We calculated the formation energy and lattice parameter a of 20 crystals of space group P4mm that contain nitrogen. The method was PBE. The calculations ran in VASP.

| crystal | formation energy (eV/atom) | a (Å) |
|---|---|---|
| Hf2TiMoN4 | −1.3411 | 3.14 |
| YSc2AlN4 | −1.5020 | 3.21 |
| Hf3Ti5N8 | −1.7262 | 4.38 |
| Ta4BrN | −0.2858 | 3.19 |
| Sc2Al3GaN6 | −1.1337 | 3.04 |
| HfTaNb2N4 | −1.1664 | 3.12 |
| ZrTi2TaN4 | −1.5003 | 3.11 |
| NbCr2WN2 | −0.4685 | 3.00 |
| Hf2MoSiN4 | −0.8577 | 3.12 |
| ScAl2GaN4 | −1.0075 | 3.03 |
| ScAlGa2N4 | −0.7111 | 3.07 |
| Hf2HgN2 | −0.7856 | 4.23 |
| Mn6ZnHgCN | −0.0845 | 3.99 |
| Ta3W3N4 | −0.6416 | 3.04 |
| Ba2Zr2N3F3 | −2.1608 | 4.31 |
| Hf3MoC2N2 | −1.0125 | 3.21 |
| HgSn2N2 | 0.6859 | 4.37 |
| ZrTi2NbN4 | −1.5257 | 3.11 |
| ScAlIn2N4 | −0.4953 | 3.22 |
| Zr3Nb3C2N4 | −1.2481 | 3.20 |

There is no clear link between the formation energy and the lattice parameter a in this set. 3 crystals in the table contain mercury. Their mean lattice parameter a is 4.20 Å. The mean for the others is 3.26 Å. The lattice parameter a ranges from 3.00 Å for NbCr2WN2 to 4.38 Å for Hf3Ti5N8.